Here we compare formation energy and mean nearest-neighbour distance for 16 crystals that contain magnesium. The values come from calculations with PET-OMAD-S, run in UPET. Unlike the other values, the mean atomic mass is not computed. It is read off the formula.

| crystal | mean atomic mass (u) | formation energy (eV/atom) | mean nearest-neighbour distance (Å) |
|---|---|---|---|
| K2Mg5Sn3 (I4/mmm) | 56 | -0.240 | 3.0677 |
| Ca2MgSe3 (P-3m1) | 57 | -1.776 | 2.8387 |
| MgSc2AlAg4 (P4/mmm) | 72 | -0.325 | 2.8376 |
| SrMgCuSb2 (P3m1) | 84 | -0.463 | 2.8373 |
| Mg4AgPd3Sb4 (P-43m) | 84 | -0.537 | 2.7218 |
| Mg2CdSbCl3 (P4/mmm) | 56 | -1.032 | 2.7157 |
| Mg2HgPt (P6_3/mmc) | 111 | -0.441 | 2.6933 |
| MgZnPd2 (Heusler) | 76 | -0.642 | 2.6589 |
| Mg3SbP (Pmm2) | 45 | -0.443 | 2.6536 |
| Mg2TeSe (I-42d) | 64 | -1.013 | 2.6327 |
| Mg3Cu5 (C222) | 49 | -0.009 | 2.6121 |
| Mg7HgTe2Se6 (Amm2) | 69 | -0.979 | 2.6025 |
| Mg3Se2S (P3m1) | 44 | -1.274 | 2.5051 |
| MgAl2S4 (spinel) | 30 | -1.235 | 2.4127 |
| Mg4Si2GeSnN8 (P1) | 29 | -0.925 | 1.8686 |
| Ca3Mg5C16 (Fmmm) | 18 | 0.359 | 1.5945 |

At the top of the range is Ca3Mg5C16, with the highest formation energy: 0.359 eV/atom. At the bottom is Ca2MgSe3, with -1.776 eV/atom. Mean nearest-neighbour distance and formation energy do not follow each other in any clear way in this set. The 4 crystals that contain selenium have a mean formation energy of -1.260 eV/atom. The others average -0.494 eV/atom.